## Sheets that contain bismuth: band gap and electron affinity

Listed are 16 sheets that contain bismuth together with their band gap and electron affinity. The values were calculated in SIESTA 5.4.2 with LDA.

| crystal | form | band gap (eV) | electron affinity (eV) |
|---|---|---|---|
| BiSbTe2Se | 2 layers | 0.433 | 4.77 |
| Bi2Se3 | 2 layers | 0.434 | 5.48 |
| Bi2Te2Se | 2 layers | 0.463 | 4.81 |
| Bi4Te3Se3 | 2 layers | 0.482 | 5.06 |
| MnBi2Te4 | single layer | 0.497 | 4.36 |
| GeSnBi4Te8 | 2 layers | 0.512 | 4.54 |
| Bi2Te3 | 2 layers | 0.544 | 4.62 |
| BiSbTeSe2 | 2 layers | 0.558 | 5.05 |
| Bi2TeSe2 | turned 180°, Se over Bi | 0.678 | 5.05 |
| Ge2Bi2Se5 | single layer | 0.692 | 5.02 |
| SnBi2Te4 | single layer | 0.790 | 4.52 |
| Bi2S2O | single layer | 0.877 | 4.47 |
| Bi2S3 | single layer | 1.030 | 5.49 |
| BaBi2Te4 | single layer | 1.160 | 4.67 |
| ScBiS3 | single layer | 1.940 | 4.67 |
| LiBiCl4 | single layer | 2.718 | 4.83 |

No consistent relation between the band gap and the electron affinity can be seen in these data. The electron affinity ranges from 4.36 eV for MnBi2Te4 to 5.49 eV for Bi2S3. Of the crystals listed, 7 contain selenium. Their electron affinity averages 5.03 eV, while the remaining crystals average 4.69 eV.